### Calculated density and volume per atom across crystals of space group P6/mmm

Calculations with RPBE in the unnamed code supply the density and volume per atom of 12 crystals of space group P6/mmm, which the following table sets side by side. Unlike the other columns, the mean atomic mass needs no calculation beyond the formula itself.

| crystal | mean atomic mass (u) | density (g/cm³) | volume per atom (Å³) |
|---|---|---|---|
| TaN | 97.5 | 13.66 | 11.85 |
| Rh | 102.9 | 11.58 | 14.75 |
| Os | 190.2 | 21.28 | 14.84 |
| Pt | 195.1 | 19.84 | 16.33 |
| Al | 27.0 | 2.56 | 17.53 |
| Ta | 180.9 | 15.82 | 18.99 |
| Ag | 107.9 | 9.37 | 19.12 |
| Cd | 112.4 | 7.37 | 25.34 |
| Te | 127.6 | 7.10 | 29.85 |
| Lu | 175.0 | 9.53 | 30.50 |
| Y | 88.9 | 4.36 | 33.87 |
| Sr | 87.6 | 2.47 | 58.99 |

The largest volume per atom belongs to Sr (58.99 Å³) and the smallest to TaN (11.85 Å³). Crystals with a higher density mostly have a smaller volume per atom. The trend does not hold for Lu and Al. The density of Lu (9.53 g/cm³) exceeds that of Al (2.56 g/cm³), while the volume per atom of Lu (30.50 Å³) is larger than the 17.53 Å³ of Al. Why is Lu denser than Al when its volume per atom is larger? Its average atomic mass of 175.0 u outweighs the 27.0 u of Al, and since density is mean atomic mass divided by volume per atom, this accounts for it.